The table below gives degree of spin polarisation near the Fermi level, mean nearest-neighbour distance and density for 9 crystals that contain hafnium, calculated with LDA using VASP 6.6.1. Unlike the other columns, the mean atomic mass does not come from the calculations but from the formula of each crystal.

| crystal | degree of spin polarisation (%) | mean nearest-neighbour distance (Å) | mean atomic mass (u) | density (g/cm³) |
|---|---|---|---|---|
| HfTaCrN3 (P3m1) | 10.78 | 2.121 | 75.6 | 12.75 |
| Hf2NbCr2N5 (R3m) | 14.16 | 2.115 | 62.4 | 10.61 |
| HfTi2CrN4 (P2/m) | 12.54 | 2.087 | 47.8 | 8.44 |
| SrHfFe2O6 (P4/mmm) | 59.62 | 1.972 | 47.4 | 8.03 |
| HfTiVO6 (P3m1) | 100.00 | 2.021 | 41.5 | 7.46 |
| HfTiFe2O6 (R3) | 85.74 | 1.943 | 43.4 | 7.27 |
| Sr2HfFeO6 (Fm-3m) | 100.00 | 2.044 | 50.6 | 7.24 |
| HfVO4 (I-4m2) | 86.57 | 1.929 | 48.9 | 6.82 |
| HfCoF6 (Fm-3m) | 100.00 | 1.966 | 43.9 | 4.78 |

The 3 crystals that contain chromium have a mean degree of spin polarisation near the Fermi level of 12.49 %. The others have a mean of 88.66 %. As a rule, the density is lower where the degree of spin polarisation near the Fermi level is higher. This is a tendency, not a strict law. HfTiVO6 and HfVO4 are an example where the tendency fails: the degree of spin polarisation near the Fermi level of HfTiVO6 is higher (100.00 % against 86.57 %), and still its density, 7.46 g/cm³, is higher than the 6.82 g/cm³ found for HfVO4.